Comparison of volumes per atom across crystals that contain oxygen

Calculations with SevenNet-l3i5 in SevenNet were carried out for 12 crystals that contain oxygen, and the resulting volumes per atom are tabulated below. The column of mean atomic masses was derived from the formulas, not from the calculations. These calculations say nothing about whether each crystal can be made. Some of the crystals considered exist only on paper.

\begin{tabular}{lrr}
\hline
crystal & mean atomic mass (u) & volume per atom (Å³) \\
\hline
Ba3NbAlO7 (I4mm) & 54 & 15.31 \\
BaZrHfPbO6 (Pmmm) & 71 & 14.90 \\
SrTiO3 (P4/mbm) & 37 & 12.27 \\
SnAsO3 (Fm-3m) & 48 & 12.74 \\
Ca2FeSbO6 (P2\_1/m) & 35 & 12.13 \\
Sr3V2O7 (I4/mmm) & 40 & 13.16 \\
SnPbSeO2 (P4/mmm) & 87 & 18.85 \\
Zn4CdGeO6 (Cm) & 45 & 13.71 \\
ScBiO3 (R32) & 60 & 14.35 \\
Ba2GaSbO6 (P4/mmm) & 56 & 13.86 \\
Li4SO (P4/mmm) & 13 & 11.79 \\
TiO2 (P4\_2/nmc) & 27 & 10.15 \\
\hline
\end{tabular}

The largest volume per atom in the table is found for SnPbSeO2, at 18.85 Å³, and the smallest volume per atom for TiO2, at 10.15 Å³. Crystals with a larger volume per atom are generally found to have a higher mean atomic mass as well, although the trend is not followed in every case. If Ba3NbAlO7 is compared with ScBiO3, the tendency is seen to be reversed. The volume per atom of Ba3NbAlO7 (15.31 Å³) is larger than that of ScBiO3 (14.35 Å³), whereas its mean atomic mass (54 u) is lower than that of ScBiO3 (60 u).